### Table of density and mean nearest-neighbour distance for crystals that contain phosphorus

For 17 crystals that contain phosphorus, the density and mean nearest-neighbour distance were calculated with PBEsol using Quantum ESPRESSO 7.5, and the results are given in the following table. No calculation was needed for the mean atomic mass, which was derived from the formula of each crystal.

| crystal | structure | mean atomic mass (u) | density (g/cm³) | mean nearest-neighbour distance (Å) |
|---|---|---|---|---|
| AgAu2PSe4 | I-42m | 106.08 | 7.3 | 2.395 |
| NiAgPI | R3m | 81.11 | 6.8 | 2.407 |
| GaIn3As2P2 | Cm | 78.25 | 5.1 | 2.477 |
| Ca2AuP | Cmcm | 77.03 | 5.0 | 2.816 |
| Cs2Ca2AsP | P4mm | 75.31 | 3.6 | 3.134 |
| TaNb3P4 | C2 | 72.95 | 7.8 | 2.515 |
| GaIn2P3 | P-3m1 | 65.38 | 5.7 | 2.639 |
| AlIn2P2N | P3m1 | 55.43 | 4.6 | 2.275 |
| Al7Sb2As2P3 | R3m | 48.23 | 3.4 | 2.442 |
| TaPO5 | C2/c | 41.70 | 5.4 | 1.649 |
| Al2AsP | Pmc2_1 | 39.96 | 3.1 | 2.389 |
| Al2Ga2P3N | R3m | 37.54 | 3.5 | 2.206 |
| Al2BAsP2 | Imm2 | 33.61 | 3.1 | 2.129 |
| Al5InP4N2 | Pm | 33.47 | 3.2 | 2.115 |
| B3AsPN | Cm | 25.39 | 4.1 | 1.752 |
| P2O5 | Fdd2 | 20.28 | 2.6 | 1.514 |
| SiP2O7 | P6_3/m | 20.20 | 2.9 | 1.553 |

A larger mean nearest-neighbour distance was usually found in the crystals whose mean atomic mass was higher. One exception was AgAu2PSe4, whose mean atomic mass of 106.08 u was higher than the 65.38 u of GaIn2P3, while its mean nearest-neighbour distance, 2.395 Å, was smaller than that of GaIn2P3, 2.639 Å. Of the crystals in the table, Cs2Ca2AsP had the largest mean nearest-neighbour distance, at 3.134 Å, and P2O5 the smallest, at 1.514 Å.